For each of 19 films that contain potassium, the table gives the minimum direct gap, ionisation energy and surface energy as calculated with PBE in Quantum ESPRESSO.

```
crystal            crystal structure    film  minimum direct gap (eV)  ionisation energy (eV)  surface energy (J/m²)
KLaPdO3(100)                    C2/m  19.6 Å                    0.647                    2.89                   0.51
RbKLa2Te4(010)                  C2/m   7.1 Å                    1.284                    4.10                   0.47
K2Si2Pb2O7(10-10)                P-3  14.9 Å                    3.176                    4.68                   0.44
K6BrCl5(110)                    P2/m   7.9 Å                    3.369                    5.30                   0.36
KScTeS(11-20)                    R3m   8.1 Å                    1.597                    4.43                   0.34
K2PdC2(11-20)                  P-3m1  10.4 Å                    1.161                    2.63                   0.32
KInTe2(101)                   I4/mcm  11.4 Å                    1.391                    4.79                   0.29
K4NaCl5(11-20)                  R-3m   6.6 Å                    4.070                    5.71                   0.26
K2BrCl(11-20)                   R-3m   9.2 Å                    3.994                    5.66                   0.23
K3GaP2(110)                     C2/c   7.3 Å                    1.221                    3.50                   0.20
K2HCl(11-20)                    R-3m   4.3 Å                    3.147                    4.10                   0.20
K2PtF6(10-10)                  P-3m1  15.3 Å                    2.444                    5.82                   0.18
K3BrCl2(11-20)                 P-6m2   4.5 Å                    4.589                    6.38                   0.18
K2TiF6(10-10)                  P-3m1  15.1 Å                    4.760                    7.41                   0.17
KIO4(001)                     I4_1/a   6.5 Å                    2.656                    7.75                   0.13
K2IBr(110)                    P4/mmm  11.9 Å                    3.288                    5.24                   0.12
CsKF2(110)                    P4/mmm  11.7 Å                    4.482                    5.27                   0.08
KClO3(100)                      Pnma  20.7 Å                    5.378                    6.51                   0.07
KScBr4(010)                     Cmmm  21.2 Å                    2.408                    6.76                   0.03
```

The minimum direct gap is largest for KClO3(100) and smallest for KLaPdO3(100), at 5.378 eV and 0.647 eV respectively. Crystals with a larger minimum direct gap tend to have a higher ionisation energy. Counter to this, CsKF2(110) combines a larger minimum direct gap than KIO4(001) (4.482 eV against 2.656 eV) with a lower ionisation energy (5.27 eV against 7.75 eV). Averaged over the 3 crystals that contain tellurium, the minimum direct gap is 1.424 eV. The average over the others is 3.174 eV.